**Crystals that contain iodine: calculated effective hole mass and effective electron mass**

Using FLEUR with PBEsol, we obtained the effective hole mass and effective electron mass of 12 crystals that contain iodine, listed below. We used structures previously relaxed at the r2SCAN level.

\begin{tabular}{lrrr}
\hline
crystal & structure & hole mass (mₑ) & electron mass (mₑ) \\
\hline
KGeI3 & cubic perovskite & 0.041 & 0.081 \\
CsGeI3 & cubic perovskite & 0.049 & 0.091 \\
TlPbI3 & cubic perovskite & 0.122 & 0.156 \\
RbPbI3 & cubic perovskite & 0.133 & 0.163 \\
CsPbIF2 & P4/mmm & 0.262 & 0.231 \\
Na2AgI3 & P-3m1 & 0.885 & 0.234 \\
KI & rock salt & 1.036 & 0.328 \\
NaCuI2 & R-3m & 1.038 & 0.392 \\
Ag3SI & R3 & 1.114 & 0.160 \\
RbI & rock salt & 1.135 & 0.335 \\
KICl2 & R-3m & 1.302 & 0.939 \\
RbICl2 & R-3m & 1.319 & 0.899 \\
\hline
\end{tabular}

As a general tendency, the effective electron mass is larger in crystals whose effective hole mass is larger. Compare Ag3SI and Na2AgI3: the effective hole mass is larger for Ag3SI (1.114 mₑ against 0.885 mₑ), while the effective electron mass of Ag3SI is smaller (0.160 mₑ against 0.234 mₑ). The effective electron mass is largest for KICl2 (0.939 mₑ) and smallest for KGeI3 (0.081 mₑ).